Below are the substitution energy and density of states near the Fermi level of 12 point defects in crystals that contain palladium. They were calculated, not measured. The method was PBEsol, and the program was the unnamed code.

| crystal | crystal structure | defect | substitution energy (eV) | DOS within 0.4 eV of the Fermi level (states/eV per atom) |
|---|---|---|---|---|
| ThPd | Pnma | Pt-doped, cell of 32 atoms | -0.9 | 0.877 |
| PdPtGe | Pm | Si-doped, cell of 27 atoms | -0.7 | 0.221 |
| ScPd6Sb | P4/mmm | Ga-doped, cell of 32 atoms | -0.3 | 0.469 |
| NiPdSi2 | Pmn2_1 | Fe-doped, cell of 32 atoms | -0.2 | 0.284 |
| GaNiPdAs | Pmn2_1 | Pt-doped, cell of 32 atoms | -0.1 | 0.347 |
| CaPd5 | P6/mmm | Ag-doped, cell of 36 atoms | 0.2 | 0.800 |
| AlPd | P2_13 | Ga-doped, cell of 32 atoms | 0.5 | 0.273 |
| Pd2Si | P-62m | Co-doped, cell of 27 atoms | 0.7 | 0.300 |
| MnPd | CsCl type | Co-doped, cell of 32 atoms | 0.8 | 0.642 |
| PdSe2 | Pa-3 | Pb-doped, cell of 24 atoms | 0.9 | 0.549 |
| PdPt3Si3Ge | Pm | As-doped, cell of 32 atoms | 1.0 | 0.274 |
| ThAl8Pd4 | I4/mmm | Fe-doped, cell of 26 atoms | 1.1 | 0.391 |

The substitution energies and the densities of states near the Fermi level of these crystals appear unrelated. Split the table into the 3 crystals that contain silicon and the others. The mean density of states near the Fermi level is 0.286 states/eV per atom in the first group. It is 0.508 states/eV per atom in the second. Defect charge: neutral. Reference for exchanged atoms: the pure elements.